### Computed values for point defects in crystals that contain oxygen: gap between filled and empty levels, change in volume per atom and distance to the site's neighbours

For each of 16 point defects in crystals that contain oxygen, the table gives the gap between filled and empty levels, change in volume per atom and distance to the site's neighbours as calculated with r2SCAN+D3(BJ) in the unnamed plane-wave code.

```
crystal     crystal structure                      defect  gap between filled and empty levels (eV)  change in volume (%)  mean distance to neighbours (Å)
LuVO4                  I4_1/a                    12.5% Se                                      1.42                  14.9                            2.263
ZnO                  wurtzite  Sb-doped, cell of 36 atoms                                      0.00                   3.2                            2.167
MgZnO2                  P-4m2  Sn-doped, cell of 32 atoms                                      1.67                   3.4                            2.215
ScZn3AlO6                 R3m  In-doped, cell of 44 atoms                                      0.00                   1.9                            2.095
BaZn2O3                  Immm                      10% In                                      0.00                   3.1                            2.150
Na2O             antifluorite  Li-doped, cell of 48 atoms                                      2.77                  -1.2                            2.243
Ba2ZrO4                I4/mmm  Sc-doped, cell of 35 atoms                                      0.00                  -0.5                            2.108
BaGeB2O6                  R-3                      25% Al                                      3.99                   4.2                            1.765
BaSrHfTiO6              F-43m   Y-doped, cell of 40 atoms                                      0.00                  -1.3                            2.728
Al2O3                    R-3c  Cl-doped, cell of 40 atoms                                      0.00                   5.7                            2.217
ZnAl2O4                spinel                    12.5% Se                                      2.73                   2.0                            2.141
SrZrTeO6                 P312  Hf-doped, cell of 54 atoms                                      3.46                  -0.1                            2.086
GeO2                 P4_2/mnm   P-doped, cell of 48 atoms                                      0.00                   0.3                            1.750
MgGeO3                    R-3                     16.7% S                                      3.79                  20.6                            2.515
HgO                      Pnma  Bi-doped, cell of 32 atoms                                      0.00                  -0.2                            2.273
GaAgO2                 Pna2_1  Se-doped, cell of 32 atoms                                      0.23                   3.6                            2.365
```

Judged from this table, distance to the site's neighbours and change in volume per atom are not related in any obvious manner. Taking the 3 crystals that contain germanium separately gives a mean distance to the site's neighbours of 2.010 Å, while the remaining crystals average 2.235 Å.